Below are 8 point defects in crystals that contain indium with their change in volume per atom and distance to the site's neighbours, all computed with PBE+D3(BJ) using GPAW.

\begin{tabular}{lrrrr}
\hline
crystal & crystal structure & defect & change in volume (\%) & mean distance to neighbours (Å) \\
\hline
GaInTeSe & P3m1 & Ge-doped, cell of 32 atoms & 0.4 & 2.718 \\
Ga3InTeSe3 & P3m1 & 8.33\% Bi & 1.4 & 2.693 \\
GaInSe2 & P-6m2 & Sn-doped, cell of 32 atoms & 1.3 & 2.672 \\
Ga3InTe2S2 & P3m1 & Sb-doped, cell of 32 atoms & -0.7 & 2.670 \\
InS & P6\_3/mmc & Cd-doped, cell of 32 atoms & -0.5 & 2.586 \\
Ga3InTe2Se2 & P3m1 & 8.33\% Si & -0.5 & 2.565 \\
In4TeSe2S & P3m1 & Zn-doped, cell of 32 atoms & -1.9 & 2.531 \\
Ga2In2SeS3 & P3m1 & Zn-doped, +1.5\% biaxial strain in the (0001) plane, cell of 32 atoms & -2.4 & 2.484 \\
\hline
\end{tabular}

The distance to the site's neighbours ranges from 2.484 Å for Zn-doped Ga2In2SeS3 to 2.718 Å for Ge-doped GaInTeSe. In this table, a larger distance to the site's neighbours usually comes with a larger change in volume per atom.

Not every pair fits. Although the distance to the site's neighbours of Sb-doped Ga3InTe2S2 is larger than that of Ga3InTe2Se2 with 8.33% Si (2.670 Å, 2.565 Å), its change in volume per atom, -0.7 %, is smaller than the -0.5 % of Ga3InTe2Se2 with 8.33% Si. For Sn-doped GaInSe2, the distance to the site's neighbours is 2.672 Å and the change in volume per atom is 1.3 %. For Sb-doped Ga3InTe2S2, they are 2.670 Å and -0.7 %. The distances to the site's neighbours nearly agree, while the changes in volume per atom do not. If the table is split, the 4 crystals that contain sulfur come to a mean distance to the site's neighbours of 2.568 Å, the rest to 2.662 Å.